Crystals of two elements: computed volume per atom, elastic constant C11 and density

For 13 crystals of two elements, the volume per atom, elastic constant C11 and density were computed with vdW-DF-cx in VASP 6.6.1. The table shows them.

<table>
<tr><th>crystal</th><th>structure</th><th>volume per atom (Å³)</th><th>C11 (GPa)</th><th>density (g/cm³)</th></tr>
<tr><td>GaAs</td><td>zinc blende</td><td>22.90</td><td>106.1</td><td>5.244</td></tr>
<tr><td>CdO</td><td>rock salt</td><td>13.10</td><td>216.2</td><td>8.137</td></tr>
<tr><td>GaSb</td><td>zinc blende</td><td>28.83</td><td>77.5</td><td>5.515</td></tr>
<tr><td>ZrRu</td><td>CsCl type</td><td>16.97</td><td>353.8</td><td>9.409</td></tr>
<tr><td>CO2</td><td>P4_2/mnm</td><td>15.87</td><td>6.3</td><td>1.535</td></tr>
<tr><td>ZnO</td><td>rock salt</td><td>9.82</td><td>247.1</td><td>6.878</td></tr>
<tr><td>GaN</td><td>zinc blende</td><td>11.43</td><td>267.1</td><td>6.082</td></tr>
<tr><td>LaAl2</td><td>cubic Laves</td><td>22.05</td><td>145.4</td><td>4.843</td></tr>
<tr><td>MoSb</td><td>CsCl type</td><td>17.88</td><td>306.7</td><td>10.109</td></tr>
<tr><td>NaIn3</td><td>Cu3Au type</td><td>25.16</td><td>47.3</td><td>6.064</td></tr>
<tr><td>BaAl2</td><td>cubic Laves</td><td>24.94</td><td>88.5</td><td>4.245</td></tr>
<tr><td>FeMo</td><td>CsCl type</td><td>13.13</td><td>275.1</td><td>9.600</td></tr>
<tr><td>FePd</td><td>CsCl type</td><td>13.56</td><td>126.7</td><td>9.934</td></tr>
</table>

The elastic constant C11 is highest for ZrRu (353.8 GPa) and lowest for CO2 (6.3 GPa). As a tendency, a higher density goes with a higher elastic constant C11. FePd and GaN go against this. The density of FePd is higher (9.934 g/cm³ against 6.082 g/cm³), but its elastic constant C11 is lower (126.7 GPa against 267.1 GPa). MoSb and FePd show that a similar density need not mean a similar elastic constant C11: 10.109 g/cm³ and 9.934 g/cm³, but 306.7 GPa and 126.7 GPa.